Results for crystals of the CsCl type: lattice parameter a and longitudinal speed of sound

The table below collects the lattice parameter a and longitudinal speed of sound of 12 crystals of the CsCl type, all of which were calculated with rev-vdW-DF2 in CP2K 2026.2.

| crystal | a (Å) | longitudinal speed of sound (km/s) |
|---|---|---|
| LuZn | 3.4624 | 3.5 |
| LaZn | 3.7610 | 3.6 |
| ScPt | 3.2825 | 4.3 |
| ScCd | 3.5200 | 4.4 |
| YZn | 3.5592 | 4.4 |
| ScAg | 3.4127 | 4.4 |
| HfOs | 3.2328 | 4.7 |
| ZrZn | 3.3243 | 4.9 |
| ScZn | 3.3327 | 5.2 |
| ScCu | 3.2362 | 5.3 |
| TiOs | 3.0817 | 5.7 |
| AlRu | 3.0037 | 6.7 |

Within this set, LaZn has the largest lattice parameter a, at 3.7610 Å, whereas AlRu has the smallest lattice parameter a, at 3.0037 Å. Looking across the table, the longitudinal speed of sound is mostly lower where the lattice parameter a is larger, even if this does not hold for every pair of crystals. ScCd runs against this tendency: its lattice parameter a of 3.5200 Å is larger than that of ScPt (3.2825 Å), yet its longitudinal speed of sound, 4.4 km/s, is higher than the 4.3 km/s found for ScPt.